We used VASP with r2SCAN to calculate the electron affinity, minimum direct gap and ionisation energy of 15 films with (11-20) faces, and the table summarizes what came out. The geometries used here come from earlier relaxations with PBEsol.

```
crystal,crystal structure,film,electron affinity (eV),minimum direct gap (eV),ionisation energy (eV)
SiGe4Sn(11-20),P3m1,"8.2 Å, H-capped",3.4,1.429,4.65
Ge7C(11-20),P3m1,9.5 Å,4.5,0.253,4.65
GaInSbN(11-20),P3m1,7.8 Å,4.4,0.381,4.69
SnPbTeSe(11-20),R3m,8.7 Å,3.7,1.026,4.70
Si3Ge(11-20),R3m,"7.8 Å, H-capped",3.4,1.426,4.83
SiGeSn2(11-20),R3m,"6.4 Å, H-capped",3.5,1.513,4.88
InBSbP(11-20),P3m1,7.8 Å,3.9,1.174,4.88
In3SbAs2(11-20),P3m1,8.8 Å,3.9,1.079,5.00
HgGeS(11-20),–,"9 Å, Ge at the surface",4.3,1.109,5.02
NaBiTe2(11-20),R3m,10.5 Å,3.9,1.261,5.13
AlGaInAs3(11-20),P3m1,8.2 Å,4.0,1.674,5.35
InAlN2(11-20),–,"8 Å, In at the surface",4.1,1.404,5.47
HfTeO(11-20),P3m1,8.8 Å,4.4,1.479,5.76
Ga4InP5(11-20),R3m,3.9 Å,3.7,2.297,5.77
Al2O3(11-20),R-3c,4.8 Å,3.4,3.628,7.00
```

The minimum direct gap tends to follow the ionisation energy, being larger for most crystals whose ionisation energy is higher. A counterexample is In3SbAs2(11-20), whose ionisation energy (5.00 eV) is higher than that of SiGe4Sn(11-20) (4.65 eV) but whose minimum direct gap (1.079 eV) is smaller than the value for SiGe4Sn(11-20) (1.429 eV).